Crystals of space group P4/mmm that contain lanthanum: calculated volume per atom and longitudinal speed of sound

We begin with a table of 13 crystals of space group P4/mmm that contain lanthanum. It shows the volume per atom and longitudinal speed of sound of each crystal, calculated in VASP 6.6.1 with r2SCAN.

| crystal | volume per atom (Å³) | longitudinal speed of sound (km/s) |
|---|---|---|
| KLaTi2O6 | 12.0 | 8.151 |
| LaAu3 | 22.6 | 2.755 |
| LaIn2Sn | 27.3 | 3.538 |
| AcLa | 41.5 | 2.334 |
| KLaHf2O6 | 13.7 | 6.455 |
| KLaZr2O6 | 14.1 | 7.331 |
| NaLaAsI | 31.4 | 4.022 |
| NaLaBiI | 35.9 | 3.283 |
| KLaSn2O6 | 13.4 | 6.836 |
| LaSnPb2 | 29.4 | 3.037 |
| LaPd2Sn | 21.4 | 3.557 |
| La2PN | 23.6 | 5.447 |
| LaPt2Sn | 21.5 | 3.361 |

The volume per atom ranges from 12.0 Å³ for KLaTi2O6 to 41.5 Å³ for AcLa. In most cases, a crystal whose volume per atom is larger has a longitudinal speed of sound that is lower. Not every crystal fits this picture. For NaLaAsI the volume per atom is 31.4 Å³, which is larger than the 22.6 Å³ of LaAu3, but for LaAu3 the longitudinal speed of sound is 2.755 km/s, and that of NaLaAsI, 4.022 km/s, is higher. One more exception can be observed. Here La2PN shows a larger volume per atom than LaPd2Sn, with 23.6 Å³ against 21.4 Å³, while the longitudinal speed of sound of La2PN (5.447 km/s) is higher than that of LaPd2Sn (3.557 km/s).